# Screening crystals of space group R-3m by formation energy and density of states near the Fermi level

The table below lists the formation energy and density of states near the Fermi level of 11 crystals of space group R-3m, calculated with PBE in VASP.

```
crystal,formation energy (eV/atom),DOS within 0.2 eV of the Fermi level (states/eV per atom)
MgZn,0.00,0.4
AlMo,-0.02,0.6
MgCd3,-0.03,0.4
ScAlBi2,-0.12,0.6
In2Ni3,-0.14,0.5
Al4Ni,-0.19,0.4
GaTlTe2,-0.22,0.3
AlPd3Pb2,-0.34,0.5
SrCu4As2,-0.35,0.2
Zr4C3N,-1.17,0.2
LaYSb2,-1.22,0.2
```

MgZn has the highest formation energy in the set, at 0.00 eV/atom, while the lowest formation energy belongs to LaYSb2, at -1.22 eV/atom. In this set, a higher formation energy generally comes with a higher density of states near the Fermi level, although the relation is not strict. MgZn goes against the trend when set beside ScAlBi2. Its formation energy is higher, 0.00 eV/atom against -0.12 eV/atom, while its density of states near the Fermi level is lower, 0.4 states/eV per atom against 0.6 states/eV per atom. MgCd3 and AlPd3Pb2 also go against the tendency: MgCd3 has the higher formation energy (-0.03 eV/atom against -0.34 eV/atom), yet its density of states near the Fermi level is lower than that of AlPd3Pb2 (0.4 states/eV per atom against 0.5 states/eV per atom).